## Table of volume per atom and density for crystals that contain silicon

Calculations with optB86b-vdW in VASP 6.6.1 gave volume per atom and density for 6 crystals that contain silicon. The table collects the results. The mean atomic mass is not a calculated result. It follows from the formula.

| crystal | volume per atom (Å³) | mean atomic mass (u) | density (g/cm³) |
|---|---|---|---|
| SiGe2Pb (P-4m2) | 26.9 | 95.1 | 5.871 |
| Si6GeSn (Cm) | 22.3 | 45.0 | 3.355 |
| Ti3TaSi8 (C222) | 14.2 | 45.8 | 5.348 |
| WMoSi4 (P4/mmm) | 13.6 | 65.4 | 7.995 |
| Co2Ni2Si3Ge (Pm) | 12.2 | 49.0 | 6.667 |
| Ni5SiAs (P4/mmm) | 11.8 | 56.6 | 7.982 |

In most pairs of crystals, the one with the higher mean atomic mass also has the higher density. Compare SiGe2Pb with Ni5SiAs. The mean atomic mass of SiGe2Pb is higher: 95.1 u against 56.6 u. The density of SiGe2Pb is lower: 5.871 g/cm³ against 7.982 g/cm³. SiGe2Pb is less dense than Ni5SiAs despite its heavier atoms. The reason is the volume per atom. It is 26.9 Å³ for SiGe2Pb and 11.8 Å³ for Ni5SiAs. Density equals the mean atomic mass divided by this volume. The 3 crystals that contain germanium have a mean density of 5.298 g/cm³. For the others the mean is 7.108 g/cm³. The crystals Si6GeSn and Ti3TaSi8 have nearly the same mean atomic mass, 45.0 u and 45.8 u. Their density differs clearly, with 3.355 g/cm³ for Si6GeSn and 5.348 g/cm³ for Ti3TaSi8. The density ranges from 3.355 g/cm³ for Si6GeSn to 7.995 g/cm³ for WMoSi4.